Volume per atom and elastic constant C33 of crystals of space group R-3m

Here we look at 12 crystals of space group R-3m. Their volume per atom and elastic constant C33 were calculated with HSE06, using the unnamed plane-wave code, and are given in the table.

```
crystal,volume per atom (Å³),C33 (GPa)
Al4GaN5,8.4,689.85
AlGaCu2O4,10.5,541.85
AlGaAu2O4,11.6,499.94
AlGaAg2O4,11.5,473.91
ScAgO2,13.8,347.79
CuBiO2,17.2,209.80
ScSiO,14.6,195.46
LaAgO2,19.4,191.69
MgSn3C4N8,14.9,185.39
HfZn3Ga3,18.2,151.27
InAgSe2,22.7,86.45
Gd2C,24.0,66.11
```

Crystals with a larger volume per atom mostly have a lower elastic constant C33. This does not hold for AlGaAu2O4 and AlGaAg2O4, though: the volume per atom of AlGaAu2O4 is larger (11.6 Å³ compared with 11.5 Å³), yet its elastic constant C33 is higher than that of AlGaAg2O4 (499.94 GPa compared with 473.91 GPa).